Mean nearest-neighbour distance and formation energy across crystals of space group P4/mmm

This table gives mean nearest-neighbour distance and formation energy for 14 crystals of space group P4/mmm. Calculations done in VASP at the PBEsol level. The mean atomic mass column comes from the formula, not from the calculations.

| crystal | mean nearest-neighbour distance (Å) | mean atomic mass (u) | formation energy (eV/atom) |
|---|---|---|---|
| SrCaAsBr | 3.033 | 70.63 | −1.543 |
| LuIn2Pt | 2.986 | 149.92 | −0.581 |
| BaCa2Sn3O9 | 2.186 | 47.84 | −2.241 |
| MnFe6Ni | 2.418 | 56.09 | 0.077 |
| Al3Ni2Pt | 2.513 | 65.57 | −0.764 |
| HfW | 2.783 | 181.17 | 0.341 |
| BaCaW2S6 | 2.526 | 73.74 | −0.945 |
| ZrHfSn2O6 | 2.220 | 60.31 | −2.470 |
| YH2F | 2.125 | 27.48 | −1.502 |
| Hg2TeS | 2.873 | 140.21 | 0.001 |
| CaSnPb2 | 3.400 | 143.30 | −0.395 |
| TiNbN2 | 2.150 | 42.20 | −1.584 |
| InAs | 2.839 | 94.87 | 0.150 |
| Na2AlAuCl6 | 2.522 | 48.26 | −1.187 |

Trend: higher formation energy, higher mean atomic mass. It holds for most rows, not all. Compare MnFe6Ni and BaCaW2S6. MnFe6Ni has the higher formation energy, 0.077 eV/atom against −0.945 eV/atom. But its mean atomic mass is lower, 56.09 u against 73.74 u. A further exception is YH2F versus ZrHfSn2O6. YH2F has formation energy −1.502 eV/atom and mean atomic mass 27.48 u. ZrHfSn2O6 has formation energy −2.470 eV/atom and mean atomic mass 60.31 u. The higher formation energy goes with the lower mean atomic mass here too. These calculations do not show whether all of these crystals can be made. Some exist only on paper.